Calculated band gaps across crystals that contain sulfur

Calculations with B3PW91 in PySCF supply the band gaps of the 11 crystals that contain sulfur gathered in the following table. Before these calculations, the structures were relaxed with another method, PBE. As for the mean atomic mass, it follows from the formula and involves no calculation.

| crystal | structure | mean atomic mass (u) | band gap (eV) |
|---|---|---|---|
| Cd4Te2SeS | Pm | 102 | 1.124 |
| Al2CuAgSe2S2 | P1 | 56 | 2.526 |
| SnPbTeS | R3m | 121 | 0.957 |
| Pb2TeS | P4/mmm | 144 | 1.075 |
| ZnS | P6_3mc | 49 | 3.395 |
| AlCuSeS | Cc | 50 | 2.597 |
| Pb4Te3S | Pm-3m | 155 | 1.024 |
| Hg2Pb2Se3S | Pm | 136 | 1.312 |
| Pb2SeS | P4/mmm | 131 | 1.238 |
| Pb2SeS | Pmmn | 131 | 1.426 |
| Sc2GeS4 | I-4m2 | 42 | 1.669 |

A larger band gap is, for the most part, accompanied by a lower mean atomic mass. Against this tendency, Hg2Pb2Se3S has a larger band gap than SnPbTeS (1.312 eV against 0.957 eV) but a higher mean atomic mass (136 u against 121 u). Pb2SeS (Pmmn) and Cd4Te2SeS likewise run against the tendency, since Pb2SeS (Pmmn) combines a larger band gap (1.426 eV versus 1.124 eV for Cd4Te2SeS) with a mean atomic mass of 131 u, which is higher than the 102 u found for Cd4Te2SeS.